# Longitudinal speed of sound, elastic constant C11 and estimated Vickers hardness for a set of crystals that contain silicon

The longitudinal speed of sound, elastic constant C11 and estimated Vickers hardness of 14 crystals that contain silicon were obtained from PET-MAD-S 1.6 calculations run in UPET, and the results are tabulated here.

```
crystal          longitudinal speed of sound (km/s)  C11 (GPa)  estimated Vickers hardness (GPa)
SiC5 (P-3m1)                                  14.94      740.6                              47.3
SiC (P6_3mc)                                  11.62      457.6                              26.0
Si5SnC6 (P3m1)                                 9.90      414.1                              22.8
SiSnC2 (I-42d)                                 8.03      298.0                              20.0
Si7Ge3C4 (R3m)                                 7.66      201.3                              11.5
Si7C (I-42m)                                   8.97      178.3                              10.9
Si6SnC (R3m)                                   7.17      176.9                               8.5
Si7C (P-43m)                                   8.82      171.2                              10.1
SiGe (wurtzite)                                6.10      151.3                               7.4
SiGe (P-3m1)                                   6.06      148.6                               7.5
Si6Ge7Sn (R3m)                                 5.55      135.1                               6.4
Si5Ge6Sn (P3m1)                                5.48      133.5                               6.3
Si4Ge7Sn3 (R3m)                                4.84      115.0                               5.3
SiGeSn6 (P-4m2)                                3.75       78.6                               3.3
```

Where the estimated Vickers hardness was higher, the elastic constant C11 was usually higher too. One counterexample was Si7C (P-43m), whose estimated Vickers hardness of 10.1 GPa was higher than that of Si6SnC, at 8.5 GPa. Its elastic constant C11, 171.2 GPa, was nevertheless lower than the 176.9 GPa found for Si6SnC. Averaged over the 7 crystals that contain germanium, the elastic constant C11 was 137.6 GPa. For the rest it was 348.1 GPa. The highest elastic constant C11 in the table, 740.6 GPa, was found for SiC5. The lowest, 78.6 GPa, was found for SiGeSn6.